# Density and lattice parameter a of crystals of the NiAs type, calculated values

The table lists the density and lattice parameter a of 8 crystals of the NiAs type, calculated with SevenNet-0 in SevenNet. No calculation enters the mean atomic mass, which is fixed by the chemical formula.

\begin{tabular}{lrrr}
\hline
crystal & mean atomic mass (u) & density (g/cm³) & a (Å) \\
\hline
NiSb & 90.23 & 8.5 & 3.9756 \\
GeSn & 95.67 & 6.2 & 4.0800 \\
HfS & 105.28 & 10.3 & 3.3643 \\
PdSb & 114.09 & 9.0 & 4.1647 \\
PtGe & 133.86 & 12.4 & 3.8963 \\
PtSn & 156.90 & 12.4 & 4.1814 \\
PtSb & 158.42 & 12.3 & 4.2337 \\
PtPb & 201.14 & 14.5 & 4.3540 \\
\hline
\end{tabular}

- A larger lattice parameter a is, in most cases, accompanied by a higher mean atomic mass.
- The trend does not hold for NiSb and HfS. Although the lattice parameter a of NiSb is larger (3.9756 Å compared with 3.3643 Å), its mean atomic mass is lower, at 90.23 u against 105.28 u.
- In the series PtGe 3.8963 Å, PtSn 4.1814 Å, PtPb 4.3540 Å, the lattice parameter a rises at each step down the group.